The table below lists minimum optical phonon frequency, Debye temperature and Young's modulus for 9 crystals of three elements, calculated with Stillinger-Weber in LAMMPS.

```
crystal	min. optical phonon at Γ (cm⁻¹)	elastic Debye temperature (K)	Young's modulus (GPa)
Zn5Cd2Te7 (R3m)	22	203	54
ZnCd7Se8 (P3m1)	25	256	78
ZnHg2S3 (P3m1)	48	237	74
ZnCdTe2 (Pmc2_1)	52	197	53
ZnCd3Te4 (Pm)	53	195	53
Cd4Te3S (Pmm2)	59	211	59
Hg3SeS2 (Imm2)	60	189	60
ZnCd3Se4 (Pm)	73	262	79
Cd3SeS2 (I-4m2)	95	302	93
```

The Debye temperature is highest for Cd3SeS2, with 302 K, and lowest for Hg3SeS2, with 189 K. Crystals with a higher Debye temperature tend to have a higher Young's modulus as well, though not in every case. Compare Zn5Cd2Te7 and Hg3SeS2: Debye temperature 203 K and 189 K, Young's modulus 54 GPa and 60 GPa. Here the crystal with the higher Debye temperature has the lower Young's modulus, against the trend. Among the 4 crystals that contain tellurium, the mean Debye temperature is 202 K, compared with 249 K for the remaining ones.